We ran LDA calculations in VASP on 10 point defects in crystals that contain lithium and collected their maximum gap near the Fermi level and maximum atomic spin moment in the table below. Keep in mind that the geometries were taken from a PBEsol relaxation done beforehand.

```
crystal	crystal structure	defect	max. gap near the Fermi level (eV)	max. spin moment of an atom (μB)
Li5PS4Cl2	Amm2	6.25% Bi	1.04	0.351
Li3N	P6/mmm	Li vacancy (6-fold site), cell of 31 atoms	1.17	0.244
LiGaSe2	Pna2_1	I-doped, cell of 32 atoms	1.75	0.200
LiH2N	I-4	25% C	1.81	0.389
Li3AsO4	Pmn2_1	F-doped, cell of 32 atoms	2.06	0.248
LiNbO3	R-3	Pb-doped, cell of 40 atoms	2.48	0.275
Li2NbSbO6	R-3	Li vacancy, cell of 39 atoms	2.80	0.090
LiHS	Pmc2_1	H vacancy (site 2 of 2), cell of 23 atoms	2.89	0.319
Li2TaNbO6	R3	Hf-doped, cell of 40 atoms	3.32	0.090
LiCl	Immm	Cd-doped, +1.5% biaxial strain in the (110) plane, cell of 54 atoms	3.69	0.329
```

The maximum gap near the Fermi level ranges from 1.04 eV for Li5PS4Cl2 with 6.25% Bi up to 3.69 eV for Cd-doped LiCl. Do not look for a trend between the maximum atomic spin moment and the maximum gap near the Fermi level here, because the table does not show one.